**Computed volume per atom, bulk modulus, shear modulus and Debye temperature of crystals of space group P3m1 that contain sulfur**

Listed below are 9 crystals of space group P3m1 that contain sulfur together with their volume per atom, bulk modulus, shear modulus and Debye temperature. These quantities were computed with PET-MAD-S 1.6+D3(BJ), and the calculations were run in UPET 0.3.1.

```
crystal,volume per atom (Å³),bulk modulus (GPa),shear modulus (GPa),elastic Debye temperature (K)
Al2CS,15.2,99.7,66.47,662.8
In2CS,20.6,76.0,31.70,291.5
MgBeHgS3,20.5,65.3,21.06,266.0
BeCdSeS,20.6,64.0,25.13,282.0
Zn2Cd4TeS5,24.4,60.7,18.12,221.8
Cd6SeS5,25.5,60.3,14.02,192.3
Mg2Cd4TeS5,25.6,56.4,16.49,224.2
Mg3Se2S,24.7,51.5,18.13,284.8
Mg2TeS,27.2,45.9,18.08,264.7
```

The highest shear modulus in the table belongs to Al2CS, with 66.47 GPa. The lowest shear modulus is that of Cd6SeS5, with 14.02 GPa. In general, the Debye temperature tends to be higher where the shear modulus is higher. One deviation concerns MgBeHgS3 and Mg3Se2S. The shear modulus is higher for MgBeHgS3, at 21.06 GPa against 18.13 GPa, but the Debye temperature of MgBeHgS3, 266.0 K, is lower than that of Mg3Se2S, 284.8 K.